The distance to the site's neighbours and change in volume per atom shown in the table for 12 point defects in crystals that contain selenium are not measured but computed, using PBE+D3(BJ) as implemented in the unnamed code.

| crystal | crystal structure | defect | mean distance to neighbours (Å) | change in volume (%) |
|---|---|---|---|---|
| Ga2TeSe | R3m | P-doped, −0.5% biaxial strain in the (0001) plane, cell of 28 atoms | 2.3720 | -2.247 |
| ZrSeS | C2/m | 12.5% N | 2.0638 | -1.934 |
| Hf2SeS3 | P3m1 | P-doped, cell of 24 atoms | 2.5351 | -1.266 |
| GaIn3Te2Se2 | P3m1 | 8.33% Si | 2.5714 | -1.095 |
| SiSe2 | Ibam | Cl-doped, cell of 36 atoms | 2.3367 | -1.043 |
| Hf2TeSe2S | P3m1 | Sb-doped, cell of 24 atoms | 2.9567 | -0.700 |
| In8TeSe6S | R3m | As-doped, cell of 32 atoms | 2.6024 | -0.657 |
| Al2SeS | P-6m2 | Cl-doped, cell of 72 atoms | 2.5194 | -0.234 |
| BiSbTe2Se | R3m | 14.3% As | 2.9690 | -0.151 |
| Pt2Se3S | P3m1 | 3.7% Sb | 2.6299 | 0.541 |
| Pt5Se8S2 | P-3m1 | 12.5% Sb | 2.6338 | 1.589 |
| NbSnSeS3 | P3m1 | 8.33% Cl | 2.7263 | 2.500 |

On the whole, the distance to the site's neighbours and the change in volume per atom rise together: where the distance to the site's neighbours is larger, the change in volume per atom is mostly larger too, with some exceptions. A counterexample is provided by Sb-doped Hf2TeSe2S, whose distance to the site's neighbours of 2.9567 Å is larger than the 2.6299 Å of Pt2Se3S with 3.7% Sb, while its change in volume per atom (-0.700 %) is nevertheless smaller than the 0.541 % of Pt2Se3S with 3.7% Sb.

Although As-doped In8TeSe6S and Pt5Se8S2 with 12.5% Sb hardly differ in distance to the site's neighbours (2.6024 Å and 2.6338 Å), they are clearly apart in change in volume per atom, the values being -0.657 % for As-doped In8TeSe6S and 1.589 % for Pt5Se8S2 with 12.5% Sb. BiSbTe2Se with 14.3% As stands out with a distance to the site's neighbours of 2.9690 Å, the largest in the table, while the distance to the site's neighbours of ZrSeS with 12.5% N, at 2.0638 Å, is the smallest.